Ionisation energy, mean nearest-neighbour distance and minimum direct gap calculated for single layers that contain chlorine

The table lists the ionisation energy, mean nearest-neighbour distance and minimum direct gap of 11 single layers that contain chlorine, as calculated with r2SCAN in GPAW 26.7.0.

```
crystal  ionisation energy (eV)  mean nearest-neighbour distance (Å)  minimum direct gap (eV)
AlCl3                      8.31                                 2.33                    6.279
GaTeCl                     6.94                                 2.34                    2.910
FeCl3                      7.89                                 2.39                    1.557
ZnCl2                      8.19                                 2.46                    5.385
InCl3                      8.56                                 2.53                    4.632
ZrCl2                      4.75                                 2.62                    0.768
YCl3                       8.77                                 2.64                    5.602
CdCl2                      8.36                                 2.65                    4.667
BiCl3                      8.01                                 2.74                    3.760
CaCl2                      8.59                                 2.75                    6.655
PbCl2                      7.58                                 2.92                    4.097
```

Crystals with a larger minimum direct gap tend to have a higher ionisation energy as well. Against this trend, the ionisation energy of AlCl3 (8.31 eV) is lower than that of InCl3 (8.56 eV), even though the minimum direct gap of AlCl3 (6.279 eV) is larger than that of InCl3 (4.632 eV). Among the crystals listed, YCl3 has the highest ionisation energy, at 8.77 eV, and ZrCl2 the lowest, at 4.75 eV.